The table lists the volume per atom, density and band gap of 6 crystals of space group P6_3/mmc, calculated with vdW-DF-cx in SIESTA. The mean atomic mass is not a result of the calculations but follows directly from the chemical formula.

| crystal | volume per atom (Å³) | mean atomic mass (u) | density (g/cm³) | band gap (eV) |
|---|---|---|---|---|
| ReTe2 | 25.772 | 147 | 9.5 | 0.0 |
| BaCuSb | 28.180 | 108 | 6.3 | 0.0 |
| Nb2Al3Pt | 15.593 | 77 | 8.2 | 0.0 |
| K3P | 34.671 | 37 | 1.8 | 0.3 |
| Na3P | 23.922 | 25 | 1.7 | 0.5 |
| Li3P | 15.200 | 13 | 1.4 | 0.7 |

Averaged over the 3 crystals that contain phosphorus, the band gap is 0.5 eV. For the remaining crystals, the mean is 0.0 eV. Crystals with a larger band gap tend to have a lower density.